# Change in volume per atom and distance to the site's neighbours of point defects in crystals that contain oxygen

Calculated change in volume per atom and distance to the site's neighbours of 15 point defects in crystals that contain oxygen are given below. Method: MACE-MPA-0. Program: MACE 0.3.16.

| crystal | crystal structure | defect | change in volume (%) | mean distance to neighbours (Å) |
|---|---|---|---|---|
| LaNbO4 | I4_1/a | Ta-doped, cell of 48 atoms | −0.1 | 1.8854 |
| WO3 | Im-3 | 12.5% Nb | 0.8 | 1.9775 |
| MgSeO4 | Cmcm | V-doped, cell of 36 atoms | 0.6 | 1.7411 |
| Al2SiGeO7 | Cm | 3.57% F | 1.4 | 1.7436 |
| AlAgO2 | R-3m | Sc-doped, cell of 28 atoms | 3.2 | 2.1036 |
| Ca2SnO4 | Pbam | P-doped, cell of 28 atoms | 5.2 | 2.5894 |
| Cu2O | Pn-3m | Mn-doped, cell of 24 atoms | 0.7 | 1.9526 |
| Cu3Sn4O12 | Im-3 | 25% Ge | −4.1 | 1.9512 |
| LaHf2AgO6 | Pmn2_1 | N-doped, cell of 40 atoms | −0.1 | 2.0844 |
| Ni2SiO4 | spinel | S-doped, cell of 28 atoms | 4.2 | 2.0297 |
| RhAgO2 | R-3m | 14.3% Mn | 0.0 | 2.0031 |
| HfIrRu2O8 | P2/m | 12.5% N | −0.1 | 1.9473 |
| Zn5CdO6 | P3m1 | Y-doped, cell of 36 atoms | 2.8 | 2.1966 |
| Mg6ZnCdO8 | P2/m | 6.25% F | 2.4 | 2.2773 |
| NbO | Pm-3m | 16.7% Sb | 5.9 | 2.3475 |

The distance to the site's neighbours of P-doped Ca2SnO4, 2.5894 Å, is the largest in the table. That of V-doped MgSeO4, 1.7411 Å, is the smallest. Distance to the site's neighbours and change in volume per atom tend to rise together: where distance to the site's neighbours is larger, change in volume per atom is mostly larger. Compare N-doped LaHf2AgO6 and Al2SiGeO7 with 3.57% F: distance to the site's neighbours 2.0844 Å against 1.7436 Å, change in volume per atom −0.1 % against 1.4 %. Here the larger distance to the site's neighbours comes with a change in volume per atom that is smaller. The distance to the site's neighbours of S-doped Ni2SiO4 (2.0297 Å) is close to that of RhAgO2 with 14.3% Mn (2.0031 Å). Their changes in volume per atom differ clearly: 4.2 % against 0.0 %.